Table of crystals of space group Imm2 that contain arsenic: formation energy and mean nearest-neighbour distance

Calculated formation energy and mean nearest-neighbour distance are given for 11 crystals of space group Imm2 that contain arsenic. The calculations were done with r2SCAN in the unnamed code. No calculation gives the mean atomic mass. It is read from the formula.

\begin{tabular}{lrrr}
\hline
crystal & formation energy (eV/atom) & mean nearest-neighbour distance (Å) & mean atomic mass (u) \\
\hline
Sr2Ca2As2O & -1.8847 & 2.6521 & 60 \\
Nb2AsP & -0.9469 & 2.5629 & 73 \\
Al2GaAsN2 & -0.8217 & 2.0003 & 38 \\
Al2GaAsP2 & -0.6382 & 2.3822 & 43 \\
Al6GaInAs8 & -0.5699 & 2.4667 & 59 \\
In5SbAs4 & -0.3513 & 2.6618 & 100 \\
Ga2InSbAs2 & -0.3261 & 2.5222 & 88 \\
AlGa6InSb6As2 & -0.2384 & 2.5945 & 90 \\
Al2GaB2As5 & -0.2115 & 2.2883 & 52 \\
GaIn2AsN2 & -0.1829 & 2.1107 & 67 \\
AlInSbAs3 & -0.1087 & 2.5900 & 81 \\
\hline
\end{tabular}

At the top of the range in mean nearest-neighbour distance stands In5SbAs4, with 2.6618 Å. At the bottom stands Al2GaAsN2, with 2.0003 Å. On the whole, the mean atomic mass is higher in crystals whose mean nearest-neighbour distance is larger. The trend is not without exceptions. Against this tendency, the mean atomic mass of Sr2Ca2As2O (60 u) is lower than that of Ga2InSbAs2 (88 u), although Sr2Ca2As2O has a larger mean nearest-neighbour distance (2.6521 Å against 2.5222 Å). A close pair in mean nearest-neighbour distance is formed by Sr2Ca2As2O and In5SbAs4, with 2.6521 Å and 2.6618 Å. In mean atomic mass they are clearly apart: 60 u and 100 u.